The following table gives densities of states near the Fermi level for 12 crystals that contain silicon. The values were obtained with RPBE, as implemented in GPAW 26.7.0. The geometries were taken from an earlier relaxation with PBEsol. The mean atomic mass is derived from the composition and does not depend on the calculations.

| crystal | structure | DOS within 0.2 eV of the Fermi level (states/eV per atom) | mean atomic mass (u) |
|---|---|---|---|
| SiGe3Sn2 | Imm2 | 0.041 | 81 |
| TiVSi2 | Pmmm | 0.687 | 39 |
| Co2Ni3RuSi3 | Amm2 | 0.729 | 53 |
| PdPtSi2 | Pmn2_1 | 0.230 | 89 |
| NaAlSi | P4/nmm | 0.131 | 26 |
| Ni3Pd2RuSi3 | Amm2 | 0.466 | 64 |
| Ni3Pt2RuSi3 | Amm2 | 0.459 | 84 |
| ZrTi3Si4 | Pmm2 | 0.470 | 43 |
| Ti3Co3SiGe2 | P-6 | 0.755 | 55 |
| ZrTa3Si4 | Pmm2 | 0.437 | 93 |
| PdIrSi2 | Pmn2_1 | 0.175 | 89 |
| TiSi2 | Fddd | 0.361 | 35 |

In this table, the density of states near the Fermi level and the mean atomic mass show no clear relation. The mean density of states near the Fermi level is 0.568 states/eV per atom for the 4 crystals that contain titanium and 0.334 states/eV per atom for all others. Calculations of this kind cannot tell whether each of these crystals can be prepared, and some of them exist only on paper.